**Density of states near the Fermi level and work function of films with (100) faces that contain silicon**

Below are 6 films with (100) faces that contain silicon with their density of states near the Fermi level and work function. All values were calculated with vdW-DF-cx using SIESTA 5.4.2. The crystal structures were relaxed beforehand with PBE.

```
crystal,crystal structure,film,DOS within 0.2 eV of the Fermi level (states/eV per atom),work function (eV)
TiSi(100),Pnma,13.1 Å,0.5,2.7
LaIr2Si2(100),I4/mmm,8.3 Å,0.4,3.9
TiNiSi2(100),Pmn2_1,5.7 Å,0.7,4.3
TiMoSi2Ge2(100),C2,4.2 Å,0.5,4.5
CoAuSi2(100),Pmn2_1,5.3 Å,0.5,4.5
Co2NiSi6(100),Immm,5.7 Å,0.5,4.8
```

In this table, density of states near the Fermi level and work function show no clear relation. Work function ranges from 2.7 eV for TiSi(100) to 4.8 eV for Co2NiSi6(100).